# Computed data for sheets that contain sulfur: electron affinity and minimum direct gap

All values in the table were calculated with HSE06@PBE in GPAW and give the electron affinity and minimum direct gap of 10 sheets that contain sulfur. The structures had been relaxed with PBE+D3(BJ) before these calculations.

```json
[
  {"crystal": "SiS2", "form": "2 layers", "electron affinity (eV)": 2.89, "minimum direct gap (eV)": 4.400},
  {"crystal": "AsPS3", "form": "single layer", "electron affinity (eV)": 3.38, "minimum direct gap (eV)": 3.306},
  {"crystal": "GaS", "form": "turned 180°, S over S", "electron affinity (eV)": 3.57, "minimum direct gap (eV)": 3.309},
  {"crystal": "WS2", "form": "5 layers", "electron affinity (eV)": 3.77, "minimum direct gap (eV)": 2.374},
  {"crystal": "ZrHf2Se3S3", "form": "3 layers", "electron affinity (eV)": 4.76, "minimum direct gap (eV)": 1.606},
  {"crystal": "MoTeS", "form": "4 layers", "electron affinity (eV)": 4.76, "minimum direct gap (eV)": 1.853},
  {"crystal": "HgSbS3", "form": "2 layers", "electron affinity (eV)": 4.86, "minimum direct gap (eV)": 1.881},
  {"crystal": "Zr3HfS8", "form": "single layer", "electron affinity (eV)": 4.87, "minimum direct gap (eV)": 2.079},
  {"crystal": "ZrS2", "form": "2 layers", "electron affinity (eV)": 4.91, "minimum direct gap (eV)": 2.828},
  {"crystal": "Bi4Se3S3", "form": "2 layers", "electron affinity (eV)": 5.00, "minimum direct gap (eV)": 0.972}
]
```

- Of all entries, Bi4Se3S3 has the largest electron affinity and SiS2 the smallest electron affinity, with 5.00 eV and 2.89 eV.
- Crystals with a larger minimum direct gap tend to have a smaller electron affinity.
- ZrS2 runs against this tendency: its minimum direct gap is larger than that of ZrHf2Se3S3 (2.828 eV vs. 1.606 eV), but its electron affinity is larger (4.91 eV vs. 4.76 eV).
- The same holds for Zr3HfS8 and MoTeS: although the minimum direct gap of Zr3HfS8 (2.079 eV) is larger than that of MoTeS (1.853 eV), the electron affinity of Zr3HfS8 (4.87 eV) is larger than that of MoTeS (4.76 eV).
- For the 3 crystals that contain zirconium, the mean electron affinity is 4.85 eV, compared with 4.03 eV for the rest.